The calculated band gap, surface energy, mean nearest-neighbour distance and density of states near the Fermi level of a set of films with (11-20) faces

Here are 12 films with (11-20) faces, each with its band gap, surface energy, mean nearest-neighbour distance and density of states near the Fermi level as calculated using r2SCAN in the unnamed plane-wave code.

```
crystal           crystal structure    film  band gap (eV)  surface energy (J/m²)  mean nearest-neighbour distance (Å)  DOS within 0.2 eV of the Fermi level (states/eV per atom)
Ta2CS(11-20)                   R-3m   8.1 Å            0.0                    2.1                                2.244                                                      0.489
Ta2N(11-20)                   P-31m  10.5 Å            0.0                    3.4                                2.115                                                      0.538
V2Ru3Ge2(11-20)                 R3m   4.1 Å            0.0                    2.1                                2.367                                                      0.739
WN(11-20)                   WC type   9.9 Å            0.0                    1.9                                2.143                                                      0.397
Nb2CN(11-20)                   R-3m   7.9 Å            0.0                    2.9                                2.102                                                      0.357
MoC(11-20)                  WC type   7.3 Å            0.0                    3.6                                2.112                                                      0.422
MoN(11-20)                  WC type   4.3 Å            0.0                    2.2                                2.088                                                      0.757
Sb(11-20)                      R-3m   4.4 Å            0.0                    0.3                                2.845                                                      0.256
Ta2AsP(11-20)                 P-6m2  10.0 Å            0.0                    2.4                                2.515                                                      0.317
ScCu2N2Cl(11-20)              P-6m2   9.5 Å            0.0                    0.6                                2.029                                                      0.750
Si3C(11-20)                     R3m  16.5 Å            0.0                    0.8                                2.002                                                      0.177
MoSiC2(11-20)                P6_3mc   6.1 Å            0.0                    1.9                                1.863                                                      0.303
```

Sb(11-20) has the largest mean nearest-neighbour distance in the table, 2.845 Å, and MoSiC2(11-20) the smallest mean nearest-neighbour distance, 1.863 Å. Knowing the surface energy of a crystal in this table tells one little about its mean nearest-neighbour distance.